**Computed electronic permittivity and band gap across crystals that contain nitrogen**

What follows is a table of electronic permittivity and band gap for 8 crystals that contain nitrogen, computed with r2SCAN+D3(BJ) in the unnamed plane-wave code. Structures came from an earlier relaxation with r2SCAN. Mean atomic mass in the table comes from the formula, not from the calculations.

```
crystal,electronic relative permittivity,band gap (eV),mean atomic mass (u)
Si3N4 (P6_3/m),4.00,4.990,20
Si3GeN4O2 (P1),3.34,4.889,24
ScAl2GaN4 (Pm),5.11,3.724,28
Ge2N2O (Cmc2_1),3.83,3.393,38
TiGe3N4O2 (P1),4.22,3.303,35
Ti3GeN4O2 (P1),5.08,2.647,30
Ti2N2O (Cmc2_1),5.52,2.442,28
YScAlGaN4 (Pm),5.76,2.234,36
```

In general, a higher electronic permittivity goes with a smaller band gap in this table. An exception shows up with ScAl2GaN4, whose electronic permittivity of 5.11 is higher than that of TiGe3N4O2 (4.22). Its band gap, 3.724 eV, is nonetheless larger than the 3.303 eV of TiGe3N4O2. For the 4 entries that contain germanium, the mean electronic permittivity comes to 4.12. The remaining crystals average 5.10. For Si3GeN4O2 the electronic permittivity is 3.34, the lowest in the set, whereas YScAlGaN4 reaches 5.76, the highest.

As with any calculation of this kind, it is not clear from these results whether all of these crystals can be made. Some have never been made.